Lattice parameter a and elastic constant C11 of crystals of space group P6_3/m from calculation

Covered here: 8 crystals of space group P6_3/m, each with its lattice parameter a and elastic constant C11 as calculated by r2SCAN in the unnamed code.

| crystal | a (Å) | C11 (GPa) |
|---|---|---|
| Sr3GaN3 | 7.5700 | 120 |
| Nb3S4 | 9.6625 | 140 |
| Sn3N4 | 8.8474 | 166 |
| Ge3Sb4 | 11.1365 | 44 |
| Si3N4 | 7.6056 | 438 |
| Ge3N4 | 8.0435 | 319 |
| Nb3Se4 | 10.1310 | 112 |
| Nb3Te4 | 10.8053 | 91 |

As a rule, though not always, the entries with a larger lattice parameter a show a lower elastic constant C11. Consider Sn3N4 and Sr3GaN3. Although the lattice parameter a of Sn3N4 is larger (8.8474 Å against 7.5700 Å), its elastic constant C11 is higher: 166 GPa against 120 GPa. For Sr3GaN3 and Si3N4, the lattice parameter a hardly differs (7.5700 Å against 7.6056 Å), while the elastic constant C11 does (120 GPa against 438 GPa).